## Table of band gap, mean nearest-neighbour distance and surface energy for films with (010) faces that contain arsenic

Calculations with PBE in GPAW 26.7.0 supplied the band gap, mean nearest-neighbour distance and surface energy shown below for 8 films with (010) faces that contain arsenic.

| crystal | crystal structure | film | band gap (eV) | mean nearest-neighbour distance (Å) | surface energy (J/m²) |
|---|---|---|---|---|---|
| CuAsS(010) | Pnma | 7.7 Å | 0.0 | 2.2644 | 0.370 |
| Ga3SbAs2(010) | Imm2 | 18.8 Å | 0.4 | 2.5262 | 0.565 |
| Al3AsP2(010) | Imm2 | 11.8 Å | 1.1 | 2.3779 | 0.888 |
| Ga5InAs6(010) | Cm | 12.4 Å | 0.8 | 2.4976 | 0.545 |
| CrAs(010) | Pnma | 7.2 Å | 0.0 | 2.4645 | 1.202 |
| CoAgAs4(010) | P2_1/c | 12.0 Å | 0.0 | 2.3529 | 0.482 |
| Nb2AsP(010) | Imm2 | 5.1 Å | 0.0 | 2.5177 | 2.486 |
| Cs2ZrAsP(010) | Immm | 10.7 Å | 0.0 | 2.9448 | 0.228 |

The mean nearest-neighbour distance and the surface energy show no clear relation in this table. The mean nearest-neighbour distance ranges from 2.2644 Å for CuAsS(010) to 2.9448 Å for Cs2ZrAsP(010). Although the mean nearest-neighbour distance of Ga3SbAs2(010) (2.5262 Å) is close to that of Nb2AsP(010) (2.5177 Å), the surface energy is 0.565 J/m² for the one and 2.486 J/m² for the other.